**Calculated distance to the site's neighbours, density of states near the Fermi level and change in volume per atom for point defects in crystals that contain rhenium**

This table contains calculated values of the distance to the site's neighbours, density of states near the Fermi level and change in volume per atom for 11 point defects in crystals that contain rhenium. The calculations were made with PBEsol in GPAW.

```
crystal    crystal structure                      defect  mean distance to neighbours (Å)  DOS within 0.4 eV of the Fermi level (states/eV per atom)  change in volume (%)
ReMoTe2S2               Imm2   I-doped, cell of 24 atoms                           2.6319                                                       0.39                 1.873
Re4As6S3                 R3m  Nb-doped, cell of 26 atoms                           2.6304                                                       0.28                 1.570
ReSi                   P2_13  Cd-doped, cell of 32 atoms                           2.7851                                                       0.58                 1.193
ReTe2                   Pa-3                    12.5% Bi                           2.9149                                                       0.89                 1.099
NbReSi                 P-62m                    16.7% Hf                           2.8146                                                       0.50                 1.028
Re2C                P6_3/mmc  Ag-doped, cell of 24 atoms                           2.2955                                                       0.36                 0.939
ReWO6                 P4/mbm  Ta-doped, cell of 32 atoms                           1.9591                                                       0.13                 0.640
ReB2                P6_3/mmc   W-doped, cell of 24 atoms                           2.2590                                                       0.22                 0.547
Re7B3                 P6_3mc                     7.14% W                           2.2786                                                       0.51                 0.465
Be4GaRe                F-43m  Zn-doped, cell of 24 atoms                           2.5949                                                       0.47                −0.411
ReW                     Cmmm                      25% Mn                           2.6747                                                       0.84                −2.852
```

Where the distance to the site's neighbours is larger, the density of states near the Fermi level is usually higher too. This does not hold for I-doped ReMoTe2S2 and Re7B3 with 7.14% W. The distance to the site's neighbours of I-doped ReMoTe2S2 is larger, 2.6319 Å against 2.2786 Å, while its density of states near the Fermi level is lower, 0.39 states/eV per atom against 0.51 states/eV per atom.

NbReSi with 16.7% Hf is also an exception. Although a larger distance to the site's neighbours is recorded for NbReSi with 16.7% Hf than for ReW with 25% Mn (2.8146 Å vs. 2.6747 Å), a lower density of states near the Fermi level is obtained for it (0.50 states/eV per atom vs. 0.84 states/eV per atom). The density of states near the Fermi level ranges from 0.13 states/eV per atom for Ta-doped ReWO6 to 0.89 states/eV per atom for ReTe2 with 12.5% Bi.